# Table of net spin moments per atom for crystals of space group R-3m

This table holds the net spin moments per atom that I calculated for 6 crystals of space group R-3m. The calculations were done with LDA in GPAW. The crystal structures were relaxed beforehand with r2SCAN. The mean atomic mass is not a result of the calculations. It follows directly from the formula.

\begin{tabular}{lrr}
\hline
crystal & net moment per atom (μB) & mean atomic mass (u) \\
\hline
VCo2Ni & 0.000 & 57 \\
K3NaCuCl6 & 0.071 & 38 \\
TiAl3Co3W & 0.102 & 61 \\
K3NaFeCl6 & 0.364 & 37 \\
K3NaCrCl6 & 0.364 & 37 \\
NaCrS2 & 0.750 & 35 \\
\hline
\end{tabular}

- On the whole, a larger net spin moment per atom goes with a lower mean atomic mass in this table.
- An exception is TiAl3Co3W: its net spin moment per atom (0.102 μB) is larger than that of VCo2Ni (0.000 μB), yet its mean atomic mass (61 u) is higher than that of VCo2Ni (57 u).
- The largest value of net spin moment per atom in this set, 0.750 μB, is that of NaCrS2. The smallest, 0.000 μB, is that of VCo2Ni.